**Calculated density, formation energy and mean nearest-neighbour distance of crystals that contain indium**

For 17 crystals that contain indium we calculated the density, formation energy and mean nearest-neighbour distance with rVV10 in the unnamed plane-wave code, and the results are in the table below. The mean atomic mass in the table comes straight from the formula, not from the calculations.

```
crystal      structure  density (g/cm³)  formation energy (eV/atom)  mean atomic mass (u)  mean nearest-neighbour distance (Å)
InB2N3            C2/m              4.4                     -0.3663                  29.7                                1.565
InBN2             C2/m              5.4                     -0.0176                  38.4                                1.631
Al2InP3           P3m1              3.6                      0.1178                  43.6                                2.566
In2B3As2N3         R3m              5.6                      0.1896                  45.4                                1.839
In2CuO4         spinel              6.4                     -1.2842                  51.0                                2.098
In2B4Sb3N3        P3m1              5.7                      0.4386                  56.7                                2.008
InAgTcCl6           R3              4.1                     -0.8862                  59.2                                2.482
InAuB2C2         P-3m1              7.6                      0.4047                  59.6                                2.007
Ga3In3Sb2N4       P3m1              6.3                     -0.1060                  71.1                                2.277
GaInSbN            R3m              6.3                     -0.0576                  80.1                                2.263
InBiS3             R3m              5.6                     -0.5675                  84.0                                2.709
GaInSbP             Cm              4.9                     -0.1143                  84.3                                2.542
In2GeTe2S2         R3m              5.5                     -0.1574                  88.8                                2.764
InBiSe3            R3m              6.6                     -0.4209                 112.1                                2.848
InGeTe3          P-31m              5.7                     -0.1602                 114.0                                2.691
In5SbTe7Se2       P3m1              6.2                     -0.2478                 116.5                                2.973
InBiTe3            R3m              6.8                     -0.2208                 141.3                                3.069
```

Of all crystals in the table, InBiTe3 has the largest mean nearest-neighbour distance (3.069 Å) and InB2N3 the smallest mean nearest-neighbour distance (1.565 Å). On the whole, the mean nearest-neighbour distance and the mean atomic mass go up together: a larger mean nearest-neighbour distance tends to come with a higher mean atomic mass. Al2InP3 and InAuB2C2 do not follow this. The mean nearest-neighbour distance of Al2InP3 is larger (2.566 Å versus 2.007 Å), but its mean atomic mass of 43.6 u is lower than the 59.6 u of InAuB2C2. Replacing one element by the next one down its group raises the mean nearest-neighbour distance each time (InBiS3 2.709 Å, InBiSe3 2.848 Å, InBiTe3 3.069 Å).